Work function and surface energy for a set of films with (10-10) faces

Here are the work function and surface energy I calculated for 8 films with (10-10) faces, using PBEsol as implemented in GPAW.

| crystal | crystal structure | film | work function (eV) | surface energy (J/m²) |
|---|---|---|---|---|
| Sc(10-10) | hcp | 5.7 Å | 3.50 | 1.3 |
| In3Ag2(10-10) | P-3m1 | 8.1 Å | 4.17 | 0.7 |
| MgAl(10-10) | R-3m | 10.5 Å | 3.67 | 0.9 |
| NiPd(10-10) | R-3m | 4.6 Å | 5.03 | 2.0 |
| CuBi(10-10) | NiAs type | 11.3 Å | 4.08 | 0.6 |
| PdSb(10-10) | NiAs type | 10.6 Å | 4.62 | 0.8 |
| ZrMoP(10-10) | P-62m | 6.0 Å | 3.88 | 2.5 |
| NaSnSb(10-10) | P6_3mc | 7.5 Å | 3.58 | 0.5 |

The surface energy ranges from 0.5 J/m² for NaSnSb(10-10) up to 2.5 J/m² for ZrMoP(10-10). Sorting the table by surface energy does not bring the work function into any recognisable order.